**Calculated longitudinal speed of sound and bulk modulus for crystals of three elements**

This table holds calculated longitudinal speed of sound and bulk modulus for 6 crystals of three elements. The calculations used PET-OMAD-S and were run in UPET.

```
crystal	structure	longitudinal speed of sound (km/s)	bulk modulus (GPa)
RbGeI3	cubic perovskite	2.801	19.7
WPbO4	I4_1/a	3.442	70.0
Ta2Al5Pt	P4/mmm	5.119	144.8
Ta2Nb4N3	C2/m	5.984	242.8
MgCdO2	Pmmn	6.130	142.3
HfNb7N8	Cmmm	7.216	297.3
```

The bulk modulus and the longitudinal speed of sound tend to move together in this set: crystals with a higher bulk modulus usually have a higher longitudinal speed of sound. Ta2Al5Pt does not follow this: its bulk modulus is higher than that of MgCdO2 (144.8 GPa against 142.3 GPa), yet its longitudinal speed of sound is lower (5.119 km/s against 6.130 km/s).